### Effective hole mass, band gap and effective electron mass for a set of crystals that contain selenium

The table below lists the effective hole mass, band gap and effective electron mass of 7 crystals that contain selenium, calculated with optB88-vdW in VASP. Structural relaxation was done separately with HSE06, and the relaxed structures were used as input. The column with the mean atomic mass is derived from the formula, not from the calculated results.

```
crystal             hole mass (mₑ)  band gap (eV)  mean atomic mass (u)  electron mass (mₑ)
ZnAl4As4Se (R3m)             0.290            1.5                    55               0.118
MgAl4As4Se (R3m)             0.319            1.5                    51               0.353
Mg2GaAgSe4 (I-42m)           0.453            1.4                    68               0.141
CaMgGaAgSe4 (I-4)            1.988            1.3                    70               0.168
Ca2GaAgSe4 (I-42m)           2.129            1.2                    72               0.201
CaAl4As4Se (R3m)             0.305            1.1                    53               0.126
Al4HgAs4Se (R3m)             0.253            1.0                    69               0.091
```

The largest effective hole mass in the table is found for Ca2GaAgSe4 (2.129 mₑ), and the smallest effective hole mass for Al4HgAs4Se (0.253 mₑ). Where a crystal has a larger effective hole mass than another, its effective electron mass is in most cases larger as well. Exceptions exist, such as CaMgGaAgSe4 compared with MgAl4As4Se. The effective hole mass of CaMgGaAgSe4 (1.988 mₑ) is larger than that of MgAl4As4Se (0.319 mₑ), but its effective electron mass (0.168 mₑ) is smaller than 0.353 mₑ.